Crystals with the rock-salt structure: band gaps

GPAW calculations at the PBEsol+D3(BJ) level gave the band gaps of the 6 crystals with the rock-salt structure listed here. Structure relaxation was done separately, with PBE. Unlike the other columns, the mean atomic mass follows directly from the formula.

```
crystal  band gap (eV)  mean atomic mass (u)
LuSe               0.0                   127
CaO                3.6                    28
CdS                0.2                    72
CdSe               0.0                    96
AlN                4.4                    20
LuS                0.0                   104
```

The mean atomic mass tends to be lower where the band gap is larger.